The table lists the Young's modulus, maximum zone-centre phonon frequency without LO shift, elastic constant C11 and formation energy of 9 crystals of space group P4/mmm. All values were calculated with PET-OMat-S in UPET 0.3.1.

```
crystal   Young's modulus (GPa)  max. phonon at Γ, no LO shift (cm⁻¹)  C11 (GPa)  formation energy (eV/atom)
GaCo2NiN                    179                                   594     345.66                     -0.1594
Nb5WSi4                      69                                   288     227.49                     -0.2188
TiFe2Mo                     227                                   302     302.23                     -0.1035
In2Ni                        80                                   197     125.42                     -0.0751
MnCuTe2                      53                                   159      84.40                     -0.0339
HfTiB2                      139                                   613     248.77                     -0.3391
NiAgIr2                     214                                   224     323.72                      0.4062
Al3Cu2Pt                     77                                   341     134.49                     -0.4485
Ta5Mo3                      153                                   220     325.93                     -0.1560
```

The table shows a trend. Where the formation energy is higher, the maximum zone-centre phonon frequency without LO shift is mostly lower. One exception is NiAgIr2. It has a higher formation energy than In2Ni (0.4062 eV/atom against -0.0751 eV/atom), but its maximum zone-centre phonon frequency without LO shift is higher (224 cm⁻¹ against 197 cm⁻¹). HfTiB2 has the highest maximum zone-centre phonon frequency without LO shift in the table, 613 cm⁻¹. MnCuTe2 has the lowest maximum zone-centre phonon frequency without LO shift, 159 cm⁻¹.